# Table of minimum optical phonon frequency, mean nearest-neighbour distance and formation energy for crystals of three elements

The table below gives the minimum optical phonon frequency, mean nearest-neighbour distance and formation energy of 8 crystals of three elements, calculated with SevenNet-l3i5 in SevenNet. The column of mean atomic mass follows directly from each formula rather than from the calculations.

\begin{tabular}{lrrrr}
\hline
crystal & mean atomic mass (u) & min. optical phonon at Γ (cm⁻¹) & mean nearest-neighbour distance (Å) & formation energy (eV/atom) \\
\hline
YTaO4 (I-4m2) & 55.64 & -40.16 & 2.027 & -3.1884 \\
Y4PN3 (Pm-3m) & 53.58 & 12.85 & 2.570 & -1.4550 \\
MgZnCl4 (Cmmm) & 38.58 & -27.96 & 2.453 & -1.4544 \\
GaInS2 (I222) & 62.17 & -76.62 & 2.564 & -0.4522 \\
Zr6BiSb (P-6m2) & 109.76 & 27.82 & 3.114 & -0.2957 \\
FePtP (P-62m) & 93.97 & -123.31 & 2.394 & -0.2749 \\
Li2TiTa (Pmm2) & 60.67 & 60.09 & 2.751 & 0.3556 \\
CoNiCu4 (R-3m) & 61.97 & -26.08 & 2.353 & 0.4823 \\
\hline
\end{tabular}

The highest minimum optical phonon frequency in the table belongs to Li2TiTa, at 60.09 cm⁻¹, and the lowest to FePtP, at -123.31 cm⁻¹. Where the mean nearest-neighbour distance is larger, the minimum optical phonon frequency is generally higher too.

GaInS2 is an exception: its mean nearest-neighbour distance is larger than that of CoNiCu4 (2.564 Å against 2.353 Å), yet its minimum optical phonon frequency is lower (-76.62 cm⁻¹ against -26.08 cm⁻¹). With mean nearest-neighbour distances of 2.570 Å and 2.564 Å, Y4PN3 and GaInS2 are hardly distinguishable by mean nearest-neighbour distance, yet the minimum optical phonon frequency is 12.85 cm⁻¹ for the one and -76.62 cm⁻¹ for the other. Frequencies listed as negative in the table are imaginary. Where they occur, the structure is not stable in the form given.